Calculated volume per atom and density of crystals that contain titanium

The table below gives calculated volume per atom and density for 8 crystals that contain titanium, obtained with PBE as implemented in VASP. Mean atomic mass depends only on the formula, so it is listed as given rather than computed.

\begin{tabular}{lrrrr}
\hline
crystal & structure & volume per atom (Å³) & density (g/cm³) & mean atomic mass (u) \\
\hline
HfTi2Ge3 & P4/mmm & 23.9 & 5.7 & 82.0 \\
Ti2RuGe5 & Pmmm & 27.9 & 4.2 & 70.0 \\
HfTi2S4 & I4/mmm & 18.0 & 5.3 & 57.5 \\
Ti2Cl & P4/mmm & 16.7 & 4.4 & 43.7 \\
SrTiC2 & P6/mmm & 19.0 & 3.5 & 39.9 \\
Mg2Ti3O3 & Pm-3m & 12.4 & 4.0 & 30.0 \\
TiB4 & P6/mmm & 8.1 & 3.8 & 18.2 \\
TiB5 & P6/mmm & 7.2 & 3.9 & 17.0 \\
\hline
\end{tabular}

Crystals with a higher mean atomic mass generally also have a larger volume per atom, although the pattern is not without exceptions. One counter-example is HfTi2Ge3, whose mean atomic mass of 82.0 u is higher than the 70.0 u of Ti2RuGe5. Even so, its volume per atom is smaller, at 23.9 Å³ compared with 27.9 Å³.